The table lists Young's modulus, longitudinal speed of sound, minimum optical phonon frequency and maximum zone-centre phonon frequency without LO shift for 17 crystals of space group Cmmm, calculated with MACE-MPA-0 in MACE.

```
crystal	Young's modulus (GPa)	longitudinal speed of sound (km/s)	min. optical phonon at Γ (cm⁻¹)	max. phonon at Γ, no LO shift (cm⁻¹)
W3MoSi8	478.9	7.9	110.31	400
CaLiCu4	72.7	4.2	87.43	364
Co2NiRu	306.0	6.3	80.02	223
ScSbO4	214.9	7.3	126.99	714
CoMo7	246.0	6.3	97.45	228
Fe2CoNi9	270.7	6.4	115.43	265
CoCu2Ag	129.5	4.6	66.64	231
BaSrLi8B4O12	77.6	6.1	71.90	1263
BaSr2Sn3O9	209.0	6.2	-83.10	723
Ti2Sn3O10	231.0	7.2	71.98	732
Al4Ni3Pt	144.4	5.6	92.45	355
HgPt3O6	162.9	4.7	71.07	590
Sc2AlGa	111.9	5.8	-74.31	290
TiNbIr2O8	198.1	6.4	-129.30	682
MnNi2Pt	222.0	5.1	86.50	265
VW3Si8	429.9	7.7	117.19	400
TaCrO4	258.8	6.8	73.68	793
```

The Young's modulus ranges from 72.7 GPa for CaLiCu4 to 478.9 GPa for W3MoSi8. There is a general tendency for a higher Young's modulus to go with a higher longitudinal speed of sound. The tendency does not hold for Co2NiRu and ScSbO4. Although the Young's modulus of Co2NiRu is higher (306.0 GPa compared with 214.9 GPa), its longitudinal speed of sound of 6.3 km/s is lower than the 7.3 km/s of ScSbO4. Some frequencies in this phonon table are listed as negative. These are imaginary frequencies, and they indicate that the structure is not stable in the form given here. It should be kept in mind that these calculations say nothing about whether each crystal can actually be made. Some of them are known only on paper.